Using the unnamed code with r2SCAN, the mean nearest-neighbour distance, formation energy and density of states near the Fermi level were calculated for 17 crystals of two elements, and the table below gives the values.

| crystal | structure | mean nearest-neighbour distance (Å) | formation energy (eV/atom) | DOS within 0.2 eV of the Fermi level (states/eV per atom) |
|---|---|---|---|---|
| AuIr | WC type | 2.77 | 0.450 | 0.956 |
| Ti2Pd | I4/mmm | 2.73 | -0.467 | 0.581 |
| MnSi2 | I4/mcm | 2.39 | -0.045 | 0.503 |
| ThSi2 | P6/mmm | 2.64 | -0.632 | 0.463 |
| ZrRu | CsCl type | 2.82 | -0.729 | 0.258 |
| TiRu | CsCl type | 2.66 | -0.846 | 0.240 |
| NiIr3 | P4/mmm | 2.61 | 0.029 | 1.001 |
| PtRu3 | Imm2 | 2.65 | 0.060 | 1.045 |
| AlPd | P2_13 | 2.56 | -0.935 | 0.233 |
| V7Ru | Im-3m | 2.58 | -0.185 | 1.361 |
| NiMo3 | Cu3Au type | 2.72 | 0.145 | 0.786 |
| IrRu3 | Cu3Au type | 2.69 | 0.024 | 0.892 |
| La3Tl | Cu3Au type | 3.58 | -0.319 | 1.411 |
| LiAu5 | F-43m | 2.87 | -0.136 | 0.189 |
| Ni2Ge | P-62m | 2.36 | -0.254 | 0.310 |
| YC6 | Pm-3m | 1.54 | 2.080 | 0.290 |
| V7Ru | I4/mmm | 2.55 | -0.200 | 1.080 |

Within this set, the formation energy and the mean nearest-neighbour distance do not follow each other in any clear way.